I calculated the density and mean nearest-neighbour distance of 8 crystals of three elements with MACE-MPA-0+D3(BJ) in MACE, and the table below lists the results.

| crystal | structure | density (g/cm³) | mean nearest-neighbour distance (Å) |
|---|---|---|---|
| NaTaSe3 | R3c | 6.2 | 2.5647 |
| Na2SeO4 | Fddd | 3.2 | 1.8636 |
| GaBP2 | R3m | 3.9 | 2.0566 |
| In4PN3 | P6_3mc | 6.3 | 2.2172 |
| Gd2TeO2 | I4/mmm | 8.1 | 2.4916 |
| AlB2N3 | I-4m2 | 3.5 | 1.6453 |
| GaAl3N4 | R-3m | 5.1 | 2.0296 |
| HfSnO4 | Pmn2_1 | 8.0 | 2.0795 |

The mean nearest-neighbour distance runs from 1.6453 Å for AlB2N3 up to 2.5647 Å for NaTaSe3. The mean nearest-neighbour distance and the density tend to rise together in this table, although a few rows break the pattern. I note NaTaSe3 as an exception. Against HfSnO4, it has the larger mean nearest-neighbour distance (2.5647 Å against 2.0795 Å), while its density is lower (6.2 g/cm³ against 8.0 g/cm³). The mean nearest-neighbour distance hardly separates GaBP2 from HfSnO4 (2.0566 Å against 2.0795 Å), while the density does: 3.9 g/cm³ against 8.0 g/cm³.